### Net spin moments per atom of crystals of space group P-4m2

This table holds the calculated net spin moments per atom of 7 crystals of space group P-4m2. The calculations were done in GPAW at the PBE level. No calculation is involved in the mean atomic mass. It is fixed by the formula.

```
crystal      net moment per atom (μB)  mean atomic mass (u)
Na2MnZnSb2                      0.000                    68
Hf2CoPt3Si4                     0.060                   111
V3C2F                           0.311                    33
FeNi3Pt4                        0.756                   127
Fe2Ni3Pt3                       1.189                   109
MnFe3CoNi3                      1.747                    57
Mn3Fe2Pt3                       2.139                   108
```

If you sort the crystals by net spin moment per atom, the mean atomic mass does not rise or fall in any clear pattern.